Energy above the bulk and mean nearest-neighbour distance in a set of sheets that contain iodine

The table gives calculated energy above the bulk and mean nearest-neighbour distance for 11 sheets that contain iodine. The calculations were done in UPET at the PET-MAD-S 1.6+D3(BJ) level.

```
crystal,form,energy above the bulk (J/m²),mean nearest-neighbour distance (Å)
TiIN,2 layers,0.4,2.27
Tl2Pt4Bi3I3,single layer,0.4,2.75
KYI2F2,2 layers,0.6,2.63
CuI,4 layers,0.3,2.58
PbI2,2 layers,0.2,3.24
BiI3,3 layers,0.2,3.08
LaI3,2 layers,0.2,3.19
CaCdI4,2 layers,0.2,3.03
BiIO,2 layers,0.3,2.68
ZnAl2P2I2,2 layers,0.3,2.39
BiTeI,2 layers,0.3,3.11
```

- Of all the crystals in the table, PbI2 has the largest mean nearest-neighbour distance (3.24 Å) and TiIN the smallest (2.27 Å).
- When we compare the energy above the bulk with the mean nearest-neighbour distance, we see that a higher energy above the bulk usually comes with a smaller mean nearest-neighbour distance.
- This does not hold for Tl2Pt4Bi3I3 and CuI, though: the energy above the bulk of Tl2Pt4Bi3I3 is higher (0.4 J/m² compared with 0.3 J/m²), yet its mean nearest-neighbour distance is larger than that of CuI (2.75 Å compared with 2.58 Å).